## Calculated Fermi velocity, density of states near the Fermi level and lattice parameter a of crystals with the hcp structure

Listed: Fermi velocity, density of states near the Fermi level and lattice parameter a of 11 crystals with the hcp structure. All values were calculated with r2SCAN in the unnamed code.

```
crystal  mean Fermi velocity (×10⁵ m/s)  DOS within 0.2 eV of the Fermi level (states/eV per atom)  a (Å)
Lu                                 3.04                                                      1.642   3.50
Li                                 8.42                                                      0.451   3.10
Pb                                12.12                                                      0.520   3.51
Sc                                 2.37                                                      1.931   3.33
Tl                                11.34                                                      0.412   3.57
Sn                                13.53                                                      0.496   3.40
Os                                 8.21                                                      0.554   2.74
Ta                                 5.07                                                      1.218   2.89
Na                                10.87                                                      0.456   3.76
Y                                  2.81                                                      1.873   3.69
Ir                                 5.48                                                      1.133   2.73
```

Lattice parameter a: maximum for Na (3.76 Å), minimum for Ir (2.73 Å). Sorting by the lattice parameter a gives no clear ordering of the Fermi velocity. Similar lattice parameter a, different Fermi velocity: Lu has 3.50 Å and 3.04 ×10⁵ m/s, Pb has 3.51 Å and 12.12 ×10⁵ m/s.